## Calculated effective hole mass, volume per atom and density of crystals that contain selenium

We report the effective hole mass, volume per atom and density of 6 crystals that contain selenium, calculated at the r2SCAN+D3(BJ)+SOC level with the unnamed code.

\begin{tabular}{lrrr}
\hline
crystal & hole mass (mₑ) & volume per atom (Å³) & density (g/cm³) \\
\hline
ScSiSe3 (P-31m) & 1.555 & 24.3 & 4.2 \\
Ga4TeSeS2 (P3m1) & 0.245 & 24.4 & 4.7 \\
Al4TeSeS2 (P3m1) & 0.290 & 24.7 & 3.2 \\
Zn2TeSe (I-42d) & 0.260 & 25.1 & 5.6 \\
MgZnTeSe (Cc) & 0.393 & 27.2 & 4.5 \\
In4TeSeS2 (P3m1) & 0.283 & 29.4 & 5.2 \\
\hline
\end{tabular}

A larger effective hole mass is, for the most part, accompanied by a lower density. ScSiSe3 and Al4TeSeS2 run counter to this tendency. The effective hole mass of ScSiSe3 (1.555 mₑ) exceeds that of Al4TeSeS2 (0.290 mₑ), whereas the density of ScSiSe3 (4.2 g/cm³) is higher than that of Al4TeSeS2 (3.2 g/cm³). The mean effective hole mass is 0.273 mₑ for the 3 crystals that contain sulfur and 0.736 mₑ for all others.